This data set contains 9 carbon vacancies in crystals that contain carbon. For each, VASP with PBEsol provides the calculated outward shift of the neighbours and gap between filled and empty levels.

```
crystal   crystal structure                                      defect  mean outward shift of neighbours (Å)  gap between filled and empty levels (eV)
Si5PbC6                  Cm   C vacancy (site 2 of 6), cell of 23 atoms                                 0.374                                      0.85
B4C                    R-3m   C vacancy (2-fold site), cell of 29 atoms                                 0.249                                      0.36
Si3Ge2C5                R3m   C vacancy (site 2 of 5), cell of 39 atoms                                 0.086                                      0.26
Na2PdC2               P-3m1                 C vacancy, cell of 29 atoms                                -0.793                                      0.09
SiC                    P3m1   C vacancy (site 1 of 5), cell of 39 atoms                                 0.029                                      0.02
Si7SnC8                  Pm   C vacancy (site 6 of 8), cell of 31 atoms                                 0.004                                      0.00
SiPbC2                 P3m1   C vacancy (site 4 of 6), cell of 35 atoms                                 0.014                                      0.00
GeSiC2                 P3m1  C vacancy (next to 4 Ge), cell of 31 atoms                                -0.027                                      0.00
TiSi3C4                P3m1   C vacancy (site 3 of 4), cell of 31 atoms                                 0.055                                      0.00
```

A larger outward shift of the neighbours generally goes with a larger gap between filled and empty levels in this table. The C vacancy in TiSi3C4 breaks the pattern relative to the C vacancy in Na2PdC2. Its outward shift of the neighbours is larger (0.055 Å against -0.793 Å), while its gap between filled and empty levels is smaller (0.00 eV against 0.09 eV).